**Table: net spin moments per atom of crystals of space group P-3m1**

This table covers 6 crystals of space group P-3m1. It shows net spin moments per atom. These were computed with r2SCAN+rVV10, using the unnamed code. The structures used here come from an earlier relaxation with rVV10. Mean atomic mass comes from the formula alone. No calculation is needed.

```json
[
  {"crystal": "Mn2Pb2Te5", "mean atomic mass (u)": 129, "net moment per atom (μB)": 0.9},
  {"crystal": "CrTe2", "mean atomic mass (u)": 102, "net moment per atom (μB)": 0.9},
  {"crystal": "Cr2Pb2Te5", "mean atomic mass (u)": 128, "net moment per atom (μB)": 0.7},
  {"crystal": "V2Pb2Te5", "mean atomic mass (u)": 128, "net moment per atom (μB)": 0.5},
  {"crystal": "ZrVMo2Se8", "mean atomic mass (u)": 80, "net moment per atom (μB)": 0.1},
  {"crystal": "ZrHf2VSe8", "mean atomic mass (u)": 94, "net moment per atom (μB)": 0.1}
]
```

- Net spin moment per atom and mean atomic mass tend to go together. Where the net spin moment per atom is larger, the mean atomic mass is usually higher too.
- Compare CrTe2 with Cr2Pb2Te5. CrTe2 has the larger net spin moment per atom: 0.9 μB against 0.7 μB. Its mean atomic mass is lower, though: 102 u against 128 u.
- Group the crystals. 3 of them contain vanadium, with a mean net spin moment per atom of 0.2 μB. The others give a mean of 0.8 μB.